Here are 11 crystals that contain tellurium, each with its density of states near the Fermi level and formation energy. None of these numbers is measured. They come from PBE+D3 calculations that I ran in CP2K.

```json
[
  {"crystal": "LuTe", "structure": "rock salt", "DOS within 0.2 eV of the Fermi level (states/eV per atom)": 0.56, "formation energy (eV/atom)": -1.1395},
  {"crystal": "Ga2TeSe2", "structure": "R-3m", "DOS within 0.2 eV of the Fermi level (states/eV per atom)": 0.29, "formation energy (eV/atom)": -0.3803},
  {"crystal": "Sn2TeSeS2", "structure": "P3m1", "DOS within 0.2 eV of the Fermi level (states/eV per atom)": 0.24, "formation energy (eV/atom)": -0.2764},
  {"crystal": "Cu2SnPbTe4", "structure": "I-4", "DOS within 0.2 eV of the Fermi level (states/eV per atom)": 0.51, "formation energy (eV/atom)": -0.1389},
  {"crystal": "AlAgTe2", "structure": "Amm2", "DOS within 0.2 eV of the Fermi level (states/eV per atom)": 0.24, "formation energy (eV/atom)": -0.1312},
  {"crystal": "AlCuTe2", "structure": "Amm2", "DOS within 0.2 eV of the Fermi level (states/eV per atom)": 0.25, "formation energy (eV/atom)": -0.0659},
  {"crystal": "Ag2TeSe", "structure": "R-3m", "DOS within 0.2 eV of the Fermi level (states/eV per atom)": 0.49, "formation energy (eV/atom)": -0.0392},
  {"crystal": "GaAuTeSe", "structure": "P-6m2", "DOS within 0.2 eV of the Fermi level (states/eV per atom)": 0.43, "formation energy (eV/atom)": -0.0352},
  {"crystal": "GeTe2", "structure": "P4_2/nmc", "DOS within 0.2 eV of the Fermi level (states/eV per atom)": 0.46, "formation energy (eV/atom)": 0.0300},
  {"crystal": "BiTe", "structure": "zinc blende", "DOS within 0.2 eV of the Fermi level (states/eV per atom)": 0.79, "formation energy (eV/atom)": 0.2271},
  {"crystal": "AsTe3H", "structure": "R-3", "DOS within 0.2 eV of the Fermi level (states/eV per atom)": 0.47, "formation energy (eV/atom)": 0.2315}
]
```

Of all the crystals in the table, AsTe3H has the highest formation energy, 0.2315 eV/atom. The lowest formation energy, −1.1395 eV/atom, belongs to LuTe. Knowing the density of states near the Fermi level of a crystal in this table does not help much in guessing its formation energy.